The effective hole masses given here for 7 crystals of space group Cm were obtained by calculation, with PBEsol as the method and GPAW as the code. The mean atomic mass is not a calculated result. It follows directly from the chemical formula.

| crystal | hole mass (mₑ) | mean atomic mass (u) |
|---|---|---|
| ZrTi3SO7 | 2.281 | 31.6 |
| Na3Cu5O4 | 0.920 | 37.6 |
| Sc2GaInS6 | 0.666 | 46.7 |
| NaLiY2S4 | 0.495 | 42.0 |
| Be6Te5S | 0.296 | 60.3 |
| Cd2SeS | 0.237 | 84.0 |
| Al2GaIn2Sb5 | 0.075 | 96.2 |

As a broad tendency, the crystals with a higher mean atomic mass are the ones with a smaller effective hole mass, though not in every case. One exception is Sc2GaInS6 compared with NaLiY2S4. Although the mean atomic mass of Sc2GaInS6 is higher, at 46.7 u against 42.0 u, its effective hole mass of 0.666 mₑ is larger than the 0.495 mₑ of NaLiY2S4. Looking at the effective hole mass column, ZrTi3SO7 stands at the top with 2.281 mₑ, whereas Al2GaIn2Sb5, at 0.075 mₑ, has the smallest effective hole mass of the table. Whether every crystal listed here can actually be made is not something these calculations reveal, and some are known only as hypothetical structures.